We calculated the distance to the site's neighbours and change in volume per atom of 10 point defects in crystals that contain aluminium. The method was CHGNet 0.3.0. The calculations ran in the chgnet package.

```
crystal     crystal structure                                         defect  mean distance to neighbours (Å)  change in volume (%)
AlCo                CsCl type                                       12.5% Zn                             2.48                 -0.09
AlNi                CsCl type                                       3.12% Hf                             2.61                  1.12
Al2GaAs3                 P3m1                     Si-doped, cell of 24 atoms                             2.43                 -0.27
Al2In3AsP4                 Cm                     Ti-doped, cell of 30 atoms                             2.40                 -1.09
AlGa2In3P6                 Cm                      C-doped, cell of 36 atoms                             2.16                 -2.09
MgZnAl4O8               F-43m                     Sn-doped, cell of 28 atoms                             2.18                  4.90
Al2O3                    R-3c                     Ir-doped, cell of 40 atoms                             2.07                  1.88
AlP                  wurtzite                                        12.5% S                             2.44                 -1.88
AlBN2                   P-4m2                      O-doped, cell of 32 atoms                             1.92                  1.24
HgAl2Se4                   C2  10% Sn, +3% biaxial strain in the (110) plane                             2.63                  0.88
```

No crystal in the table has a change in volume per atom above that of Sn-doped MgZnAl4O8, which is 4.90 %. No crystal has one below that of C-doped AlGa2In3P6, which is -2.09 %. The change in volume per atom does not tell us much about the distance to the site's neighbours here. Averaged over the 3 crystals that contain phosphorus, the change in volume per atom is -1.69 %. Averaged over the others, it is 1.38 %.